Lattice parameter c, mean nearest-neighbour distance and lattice parameter b across crystals of space group Cmm2 that contain phosphorus

We ran r2SCAN in the unnamed plane-wave code on 6 crystals of space group Cmm2 that contain phosphorus. What came out is the lattice parameter c, mean nearest-neighbour distance and lattice parameter b you see in the table. One column doesn't come from the calculations: the mean atomic mass. You get that from the formula.

```
crystal	c (Å)	mean atomic mass (u)	mean nearest-neighbour distance (Å)	b (Å)
Al2Ga2Sb3P	5.978	74	2.52	8.4664
GaIn3Sb2P2	6.136	90	2.56	8.6813
Ga2In2AsP3	5.769	67	2.44	8.0903
Ga2In2Sb3P	6.212	96	2.57	8.7487
Ga2In2SbP3	5.884	73	2.48	8.2746
Al2In2AsP3	5.744	56	2.44	8.1157
```

Now compare the mean nearest-neighbour distance with the lattice parameter b. A larger mean nearest-neighbour distance mostly comes with a larger lattice parameter b.

These results say nothing about whether the crystals can be made. Some of them have only been proposed on paper.